**Computed volume per atom, bulk modulus and Young's modulus for crystals of space group Pm**

Here are 6 crystals of space group Pm. We calculated their volume per atom, bulk modulus and Young's modulus with PET-OMAD-S, using UPET. The mean atomic mass isn't a calculated result. It follows straight from the formula.

```
crystal       volume per atom (Å³)  bulk modulus (GPa)  Young's modulus (GPa)  mean atomic mass (u)
ZrHf3CN3                    11.688               227.0                  357.8                    85
Al2In2SbAsP2                25.491                61.0                   74.5                    68
Ga3InSb2As2                 26.898                52.9                   69.6                    90
Al2In2Sb3As                 29.990                48.7                   57.6                    90
Mg2Zn2Te3Se                 28.947                42.0                   43.8                    80
WMoSn2O10                   15.860                28.4                   37.9                    48
```

If you rank by the bulk modulus, you've also ranked by the Young's modulus. The two orders are identical. The Young's modulus runs from 37.9 GPa for WMoSn2O10 up to 357.8 GPa for ZrHf3CN3.